Crystals of space group F-43m that contain oxygen: maximum zone-centre phonon frequency without LO shift, elastic constant C11, mean nearest-neighbour distance and band gap

This table holds maximum zone-centre phonon frequency without LO shift, elastic constant C11, mean nearest-neighbour distance and band gap for 7 crystals of space group F-43m that contain oxygen, each obtained from LDA calculations run in SIESTA 5.4.2.

| crystal | max. phonon at Γ, no LO shift (cm⁻¹) | C11 (GPa) | mean nearest-neighbour distance (Å) | band gap (eV) |
|---|---|---|---|---|
| Mg4HfSiO8 | 863 | 259.4 | 1.8603 | 4.38 |
| TiSiO4 | 1095 | 144.2 | 1.6478 | 4.16 |
| Mg4SiSnO8 | 796 | 255.0 | 1.8683 | 3.19 |
| MgGa4CdO8 | 753 | 233.1 | 2.0003 | 2.40 |
| HgSO4 | 1147 | 63.8 | 1.5893 | 2.20 |
| SiSn6O8 | 836 | 66.5 | 1.9530 | 1.08 |
| BaSnSO6 | 743 | 296.5 | 1.8588 | 0.00 |

BaSnSO6 has the highest elastic constant C11 in the table, 296.5 GPa, and HgSO4 the lowest, 63.8 GPa. Crystals with a higher maximum zone-centre phonon frequency without LO shift mostly have a lower elastic constant C11. Mg4HfSiO8 and MgGa4CdO8 go against this: Mg4HfSiO8 has the higher maximum zone-centre phonon frequency without LO shift (863 cm⁻¹ against 753 cm⁻¹), yet its elastic constant C11 is higher, 259.4 GPa against 233.1 GPa.